The surface energy and work function of 11 films that contain nickel are given in the table. All of them were obtained from calculations with PBE in GPAW 26.7.0.

| crystal | crystal structure | film | surface energy (J/m²) | work function (eV) |
|---|---|---|---|---|
| Ti2NiPtSi2(010) | Pmc2_1 | 14.5 Å | 2.39 | 4.1 |
| HfCoNiSi2(100) | I-4m2 | 3.7 Å | 2.08 | 4.4 |
| MgNiBi(110) | half-Heusler | 11.1 Å | 0.80 | 4.1 |
| NiS(10-10) | NiAs type | 9.0 Å | 0.44 | 5.4 |
| FeNi3B2(110) | Fmm2 | 3.6 Å | 2.20 | 4.5 |
| TaNi2(110) | I4/mmm | 9.0 Å | 2.12 | 4.7 |
| In2Ni3Bi2(001) | C2/m | 10.4 Å | 0.69 | 4.2 |
| NiCu2Sn(100) | Ama2 | 4.3 Å | 0.98 | 4.5 |
| Ga4Ni3(001) | C2/m | 13.9 Å | 1.08 | 4.3 |
| NiSi(100) | Pnma | 5.1 Å | 2.05 | 4.9 |
| In2Ni(101) | I4/mcm | 6.3 Å | 0.70 | 4.2 |

In this table the work function and the surface energy show no clear relation to each other.